For this part of the report we calculated the elastic constant C13 and bulk modulus of 8 crystals of space group R3m using PET-MAD-S 1.6 in UPET, and the results are collected in the table.

```
crystal     C13 (GPa)  bulk modulus (GPa)
CuGeAsS         33.64                  69
In4P3N          43.05                  75
YScAl2N4        69.57                 201
Zn4Te3Se        27.96                  50
In5BiSb3P       26.12                  44
ZnSiAsP         34.93                  72
AlIn4Sb3P2      30.78                  51
HfVSiN         143.23                 171
```

In general, the bulk modulus and the elastic constant C13 go up together, although not in every case. This does not hold for YScAl2N4 and HfVSiN, though: the bulk modulus of YScAl2N4 is higher (201 GPa compared with 171 GPa), yet its elastic constant C13 is lower than that of HfVSiN (69.57 GPa compared with 143.23 GPa). Of all the crystals in the table, HfVSiN has the highest elastic constant C13 (143.23 GPa) and In5BiSb3P the lowest (26.12 GPa).